Calculated defect formation energy and maximum shift of a host atom of point defects in crystals that contain tin

The table lists defect formation energy and maximum shift of a host atom for 10 point defects in crystals that contain tin, calculated with SevenNet-0+D3(BJ) in SevenNet 0.13.0.

```
crystal     crystal structure                                                                    defect  defect formation energy (eV)  max. shift of a host atom (Å)
Hf3SnO8                 P-43m                                         Cu interstitial, cell of 25 atoms                           5.6                           0.43
HfGe2SnO8                Cmm2                                 O vacancy (site 2 of 4), cell of 23 atoms                           4.9                           0.60
GeSn3O8                  Pmmm                                 O vacancy (site 1 of 4), cell of 23 atoms                           3.9                           0.68
SnO2                     Pbca                                         Sn interstitial, cell of 49 atoms                           3.8                           0.67
HfSnSe3S                 P3m1                                               S vacancy, cell of 23 atoms                           3.6                           0.18
GeSnSe3S                 P3m1                                              Sn vacancy, cell of 23 atoms                           2.5                           1.14
SnS2                CdI2 type  S interstitial, +1% biaxial strain in the (0001) plane, cell of 28 atoms                           1.6                           0.77
Cs2SnCl6                Fm-3m                                          H interstitial, cell of 37 atoms                           0.2                           0.53
GeSn3Se6S2              P-3m1                                          H interstitial, cell of 37 atoms                           0.0                           0.51
Si7Ge8Sn                F-43m                         Ge-on-Si antisite (site 1 of 2), cell of 32 atoms                           0.0                           0.04
```

The largest maximum shift of a host atom in the table belongs to the Sn vacancy in GeSnSe3S (1.14 Å), the smallest to the Ge-on-Si antisite in Si7Ge8Sn (0.04 Å). Within this set, defect formation energy does not follow maximum shift of a host atom in any clear way.